Table of mean nearest-neighbour distance, maximum zone-centre phonon frequency without LO shift, minimum optical phonon frequency and formation energy for crystals of three elements

This table covers 9 crystals of three elements. The mean nearest-neighbour distance, maximum zone-centre phonon frequency without LO shift, minimum optical phonon frequency and formation energy shown for each were calculated with PET-OMAD-S, with UPET 0.3.1 as the code.

```
crystal            mean nearest-neighbour distance (Å)  max. phonon at Γ, no LO shift (cm⁻¹)  min. optical phonon at Γ (cm⁻¹)  formation energy (eV/atom)
CaIn2Sn (P4/mmm)                                 3.254                                185.77                            68.57                       −0.42
TiTaNb2 (Heusler)                                2.819                                213.02                           120.78                        0.02
Hg4Te3Se (R3m)                                   2.758                                159.76                            12.95                       −0.14
TiTaSi (P3m1)                                    2.699                                379.92                           145.86                       −0.16
InBiS3 (R3c)                                     2.602                                302.50                            49.85                       −0.46
MgHg4S5 (R3m)                                    2.512                                350.30                            18.34                       −0.43
Zn2Al5Cu3 (Cm)                                   2.480                                369.43                            86.42                       −0.08
Si5Ge6Sn (C2)                                    2.413                                393.30                            62.17                        0.03
Si5Ge4Sn (R3m)                                   2.407                                475.19                            35.42                        0.05
```

Broadly speaking, the crystals whose maximum zone-centre phonon frequency without LO shift is higher are the ones whose mean nearest-neighbour distance is smaller. For TiTaSi against MgHg4S5 it works the other way: the higher maximum zone-centre phonon frequency without LO shift belongs to TiTaSi (379.92 cm⁻¹ against 350.30 cm⁻¹), but the mean nearest-neighbour distance of TiTaSi is larger (2.699 Å against 2.512 Å). For the mean nearest-neighbour distance, the range runs from 2.407 Å for Si5Ge4Sn up to 3.254 Å for CaIn2Sn.